Calculated defect formation energy and maximum gap near the Fermi level of point defects in crystals that contain tin

So far, 9 point defects in crystals that contain tin have been calculated with r2SCAN in VASP, and their defect formation energy and maximum gap near the Fermi level are listed in the table.

| crystal | crystal structure | defect | defect formation energy (eV) | max. gap near the Fermi level (eV) |
|---|---|---|---|---|
| HfSnS4 | Imma | Hf-on-Sn antisite, cell of 24 atoms | −4.167 | 0.5 |
| Si7Ge4Sn | Cm | Sn-on-Si antisite (site 1 of 7), cell of 24 atoms | 0.522 | 0.4 |
| SnPb4TeSe4 | R3m | Pb vacancy (site 2 of 4), cell of 29 atoms | 1.921 | 0.8 |
| ZrSnSe2S2 | Cm | S-on-Sn antisite, cell of 24 atoms | 2.650 | 0.2 |
| TiSnS4 | Imma | Sn-on-Ti antisite, cell of 36 atoms | 2.841 | 0.6 |
| SiGeSn2O8 | P2 | Ge-on-Si antisite, cell of 48 atoms | 3.018 | 2.9 |
| Si5SnC6 | P31m | C-on-Si antisite (site 2 of 2), cell of 36 atoms | 3.581 | 2.6 |
| Ti2SnPb3O9 | Cm | O vacancy (site 2 of 6), cell of 44 atoms | 3.668 | 2.4 |
| Si2Ge3SnN8 | Pm | N interstitial, cell of 29 atoms | 4.334 | 1.4 |

With some exceptions, the crystals whose maximum gap near the Fermi level is larger also show a higher defect formation energy. For the Ge-on-Si antisite in SiGeSn2O8 and the N interstitial in Si2Ge3SnN8, things go the other way: the Ge-on-Si antisite in SiGeSn2O8 leads in maximum gap near the Fermi level with 2.9 eV against 1.4 eV, but its defect formation energy is lower, at 3.018 eV compared with 4.334 eV.

The defects are neutral, and their energies are for atoms exchanged with the pure elements.